Listed below are Poisson's ratio, maximum zone-centre phonon frequency without LO shift, effective electron mass and longitudinal speed of sound of 13 crystals that contain indium. Every value was calculated with PBEsol using the unnamed code.

| crystal | structure | Poisson's ratio | max. phonon at Γ, no LO shift (cm⁻¹) | electron mass (mₑ) | longitudinal speed of sound (km/s) |
|---|---|---|---|---|---|
| LiInSeS | I2_12_12_1 | 0.319 | 364.8 | 0.239 | 3.74 |
| Na2GaInS4 | I-4 | 0.351 | 352.5 | 0.274 | 3.87 |
| Al3Ga2InSb6 | Pm | 0.268 | 319.1 | 0.042 | 4.23 |
| AlGaInAs3 | Cm | 0.270 | 346.9 | 0.039 | 4.77 |
| Mg2InAgS4 | I-42m | 0.372 | 342.9 | 0.199 | 4.79 |
| Mg2InCuS4 | I-42m | 0.354 | 352.5 | 0.180 | 5.25 |
| Ca2In2O5 | Pmm2 | 0.344 | 711.9 | 0.275 | 5.39 |
| Ga4In3P7 | R3m | 0.267 | 376.4 | 0.084 | 5.40 |
| GaIn2Cu3O6 | C2/m | 0.360 | 672.8 | 0.480 | 5.65 |
| AlGa2In2P5 | I-4m2 | 0.273 | 431.4 | 0.138 | 5.66 |
| Sc2GaInO6 | P-6m2 | 0.338 | 703.4 | 0.395 | 7.16 |
| YSc2InN4 | I-4m2 | 0.227 | 509.0 | 0.280 | 7.78 |
| Al2GaInO6 | R3 | 0.293 | 677.9 | 0.307 | 7.81 |

In most cases, the effective electron mass is larger where the maximum zone-centre phonon frequency without LO shift is higher. AlGa2In2P5 runs against this: its maximum zone-centre phonon frequency without LO shift is higher than that of Na2GaInS4 (431.4 cm⁻¹ against 352.5 cm⁻¹), yet its effective electron mass, 0.138 mₑ, is smaller than the 0.274 mₑ of Na2GaInS4. For the 4 crystals that contain oxygen, the mean maximum zone-centre phonon frequency without LO shift comes to 691.5 cm⁻¹. The other crystals give a mean of 377.3 cm⁻¹. The maximum zone-centre phonon frequency without LO shift is highest for Ca2In2O5 (711.9 cm⁻¹) and lowest for Al3Ga2InSb6 (319.1 cm⁻¹).